This table holds bulk modulus, Young's modulus, density and maximum zone-centre phonon frequency without LO shift of 9 crystals that contain aluminium. Each value is a PET-OMat-S result from UPET 0.3.1.

| crystal | structure | bulk modulus (GPa) | Young's modulus (GPa) | density (g/cm³) | max. phonon at Γ, no LO shift (cm⁻¹) |
|---|---|---|---|---|---|
| La2AlFeO6 | Fm-3m | 165 | 270.0 | 6.76 | 743.26 |
| CaAl2 | cubic Laves | 54 | 109.8 | 2.42 | 342.30 |
| Al3CuAg | P2/m | 84 | 81.4 | 5.07 | 323.08 |
| TiAlRu6 | Pmm2 | 220 | 146.5 | 10.03 | 320.55 |
| AlGa2In3As6 | P31m | 51 | 74.3 | 4.99 | 315.96 |
| AlCo5Ag6 | P3m1 | 115 | 94.7 | 9.02 | 257.51 |
| AlCoCu2 | P4mm | 151 | 123.3 | 7.43 | 324.80 |
| Al5NiCu2 | Pmm2 | 107 | 99.0 | 4.76 | 353.22 |
| Al6Ni2Ru | P-3m1 | 113 | 97.2 | 4.45 | 306.78 |

Mostly, the bulk modulus is higher in crystals whose density is higher. The tendency does not always hold. For Al3CuAg, the density is higher than for Al6Ni2Ru (5.07 g/cm³ against 4.45 g/cm³), and still its bulk modulus is lower (84 GPa against 113 GPa). The same break shows for AlCo5Ag6 against La2AlFeO6. With the higher density, 9.02 g/cm³ against 6.76 g/cm³, AlCo5Ag6 still has a bulk modulus that is lower, 115 GPa against 165 GPa.